This entry collects density and volume per atom of 12 crystals of space group Cmmm. We calculated everything with PBEsol, using Quantum ESPRESSO 7.5. Mean atomic mass comes straight from the formula, not from the calculations.

```
crystal	density (g/cm³)	mean atomic mass (u)	volume per atom (Å³)
TaAlCu	10.26	90	14.642
Hf3TiSi4	8.03	87	17.972
TiTa5C6	13.15	85	10.787
Al6CuPt3Rh2	10.28	85	13.687
NbV	7.80	72	15.309
NiCu5	9.40	63	11.078
Al6NiCu2Ru3	7.00	54	12.861
Re2MoO9	5.82	51	14.555
Al3Ni5	6.87	47	11.307
AlWO4	7.65	46	9.944
NbVS4	4.13	45	18.223
FeCuF4	4.61	33	11.740
```

- The volume per atom of NbVS4 is largest in the table at 18.223 Å³, while that of AlWO4 is smallest at 9.944 Å³.
- We see no clear connection between density and volume per atom for these crystals.
- For reference: density equals mean atomic mass over volume per atom. Taking u and Å³ and multiplying by 1.6605 gives the result in g/cm³.
- The density of NbV (7.80 g/cm³) is almost that of AlWO4 (7.65 g/cm³), while the volume per atom is 15.309 Å³ for NbV and 9.944 Å³ for AlWO4.